Lattice parameter a and elastic constant C11 of crystals with the cubic perovskite structure

We list 10 crystals with the cubic perovskite structure in the table below. Each row shows the lattice parameter a and elastic constant C11 of one crystal. These values were computed with PET-MAD-S 1.6 in UPET.

```json
[
  {"crystal": "CsPbI3", "a (Å)": 6.35, "C11 (GPa)": 37},
  {"crystal": "AuHgH3", "a (Å)": 3.85, "C11 (GPa)": 59},
  {"crystal": "CsSnF3", "a (Å)": 4.73, "C11 (GPa)": 97},
  {"crystal": "KTaS3", "a (Å)": 4.84, "C11 (GPa)": 182},
  {"crystal": "PbTiO3", "a (Å)": 3.93, "C11 (GPa)": 295},
  {"crystal": "SrMoO3", "a (Å)": 3.97, "C11 (GPa)": 311},
  {"crystal": "BaNbO3", "a (Å)": 4.10, "C11 (GPa)": 325},
  {"crystal": "SrZrO3", "a (Å)": 4.14, "C11 (GPa)": 332},
  {"crystal": "HfPbO3", "a (Å)": 4.13, "C11 (GPa)": 338},
  {"crystal": "KTaO3", "a (Å)": 3.99, "C11 (GPa)": 394}
]
```

Among these crystals, the elastic constant C11 is highest for KTaO3 (394 GPa). It is lowest for CsPbI3 (37 GPa). The elastic constant C11 does not follow the lattice parameter a in any clear way here.